The elastic constant C11, Poisson's ratio, elastic constant C12 and transverse speed of sound of some crystals that contain thorium

The table gives calculated values for 9 crystals that contain thorium. It shows the elastic constant C11, Poisson's ratio, elastic constant C12 and transverse speed of sound. We used MACE-MPA-0 in MACE for all of them.

| crystal | structure | C11 (GPa) | Poisson's ratio | C12 (GPa) | transverse speed of sound (km/s) |
|---|---|---|---|---|---|
| ThPt3 | P6_3/mmc | 285.05 | 0.36 | 156 | 1.77 |
| Th2Au3Pd | P-6m2 | 164.98 | 0.43 | 142 | 1.08 |
| ThNi2 | P6/mmm | 133.51 | 0.45 | 122 | 1.02 |
| ThN | rock salt | 292.25 | 0.29 | 109 | 2.65 |
| ThCu2 | P6/mmm | 149.64 | 0.36 | 85 | 1.77 |
| Th2Pd | I4/mcm | 114.30 | 0.36 | 77 | 1.47 |
| ThAl3 | P6_3/mmc | 135.49 | 0.31 | 76 | 2.62 |
| Th2Cu | I4/mcm | 93.79 | 0.35 | 66 | 1.39 |
| ThGeO4 | I4_1/amd | 244.12 | 0.34 | 58 | 2.80 |

In the table, the Poisson's ratio ranges from 0.29 for ThN to 0.45 for ThNi2. So ThNi2 has the highest Poisson's ratio and ThN the lowest Poisson's ratio. There is a trend in the table. Crystals with a higher Poisson's ratio tend to have a lower transverse speed of sound. ThPt3 and Th2Cu go against this trend. The Poisson's ratio of ThPt3 is higher (0.36 against 0.35). But its transverse speed of sound is higher (1.77 km/s against 1.39 km/s).